**Computed gap between filled and empty levels and defect formation energy of selected point defects in crystals that contain silicon**

Listed here are the gap between filled and empty levels and defect formation energy of 8 point defects in crystals that contain silicon, as obtained from PBEsol calculations run in VASP.

```
crystal,crystal structure,defect,gap between filled and empty levels (eV),defect formation energy (eV)
W2MoSi6,C222,"Mo-on-W antisite, cell of 36 atoms",0.00,-0.59
Si5Ge3,P3m1,"Si vacancy (site 5 of 5), cell of 31 atoms",0.00,2.47
Si8Ge3Sn,P3m1,"Si vacancy (site 3 of 8), cell of 35 atoms",0.00,1.26
Si7Ge3,R3m,"Si vacancy (site 4 of 7), cell of 39 atoms",0.00,2.97
Si2Ge5,C2/m,"Si vacancy (next to 3 Ge and 1 Si), cell of 27 atoms",0.00,2.68
Si3Ge5,P3m1,"Ge vacancy (site 1 of 5), cell of 31 atoms",0.00,2.23
Si5Sn,I-4m2,"F interstitial, cell of 31 atoms",0.00,-1.68
SiGe2,P3m1,"Si-on-Ge antisite (next to 3 Ge and 1 Si), +4.5% biaxial strain in the (0001) plane, cell of 24 atoms",0.00,-0.11
```

The highest defect formation energy in the table belongs to the Si vacancy in Si7Ge3, at 2.97 eV. The lowest belongs to the F interstitial in Si5Sn, at -1.68 eV. The gap between filled and empty levels does not follow the defect formation energy in any clear way here.

We treat the defects as neutral, and the energies given are for exchange of atoms with the pure elements.